**Distance to the site's neighbours, maximum gap near the Fermi level and change in volume per atom computed for a set of point defects in crystals that contain tin**

Below are calculated distance to the site's neighbours, maximum gap near the Fermi level and change in volume per atom for 16 point defects in crystals that contain tin. The method throughout is PBE, and the code is GPAW.

| crystal | crystal structure | defect | mean distance to neighbours (Å) | max. gap near the Fermi level (eV) | change in volume (%) |
|---|---|---|---|---|---|
| SnPb2TeS2 | P3m1 | Bi-doped, cell of 24 atoms | 3.16 | 0.2 | 2.215 |
| ScSnSe2I | I-4m2 | In-doped, cell of 25 atoms | 3.07 | 0.4 | −0.881 |
| Ge2SnTe2Se | P3m1 | Sb-doped, cell of 24 atoms | 2.96 | 0.3 | 1.646 |
| GeSnTeSe | R3m | Sb-doped, cell of 28 atoms | 2.80 | 0.4 | −1.861 |
| TiSnPb2O6 | P4mm | Ba-doped, cell of 40 atoms | 2.80 | 1.1 | 0.662 |
| Cu2ZnSnS4 | I-4 | Pb-doped, cell of 32 atoms | 2.78 | 0.4 | 5.372 |
| Si7Sn | P-43m | Bi-doped, cell of 32 atoms | 2.73 | 0.2 | 2.159 |
| Cd4SiSnO8 | F-43m | 25% In | 2.28 | 0.2 | 1.183 |
| Ba2SnO4 | I4/mmm | In-doped, cell of 35 atoms | 2.18 | 2.7 | 0.986 |
| SnSiO4 | I4_1/amd | 25% Ta | 2.14 | 2.1 | 1.618 |
| Ba2ZrSnO6 | P4/mmm | Sb-doped, cell of 40 atoms | 2.08 | 1.4 | 1.001 |
| Si5SnC6 | P3m1 | 5.56% N | 2.04 | 1.5 | −0.577 |
| TiSi2SnO8 | Immm | Sb-doped, cell of 36 atoms | 2.03 | 1.8 | 3.880 |
| HfSiSn2O8 | C2/m | Ge-doped, cell of 36 atoms | 1.95 | 2.2 | −1.989 |
| SiGeSn2O8 | Pm | 25% Al | 1.94 | 1.8 | −3.168 |
| SiSnC2 | P3m1 | 12.5% B | 1.86 | 1.3 | −2.059 |

There is a rough trend in the table: a larger maximum gap near the Fermi level mostly comes with a smaller distance to the site's neighbours. For In-doped Ba2SnO4 and SiSnC2 with 12.5% B the rule breaks down. The maximum gap near the Fermi level is 2.7 eV for In-doped Ba2SnO4 and 1.3 eV for SiSnC2 with 12.5% B, while the distance to the site's neighbours is 2.18 Å for In-doped Ba2SnO4 and 1.86 Å for SiSnC2 with 12.5% B, so the distance to the site's neighbours of In-doped Ba2SnO4 is larger. For the 8 entries that contain oxygen, the mean maximum gap near the Fermi level comes to 1.7 eV. For all other entries it is 0.6 eV.